Crystals that contain yttrium: band gaps

For 6 crystals that contain yttrium, band gaps were calculated with mBJ using VASP. The results are given below. The geometries were taken from a previous relaxation with LDA. The mean atomic mass is not a calculated result. It follows from the chemical formula.

```
crystal    structure  band gap (eV)  mean atomic mass (u)
YScTa2O8          P2            5.3                    52
YSc2In2N5        R3m            1.7                    48
YTaO4           P2/c            5.3                    56
LuYTa2O8          P2            5.3                    63
Y2Sc4InN7         Cm            1.4                    41
YTaGe2O6       Fm-3m            2.3                    51
```

Crystals with a larger band gap tend to have a higher mean atomic mass as well.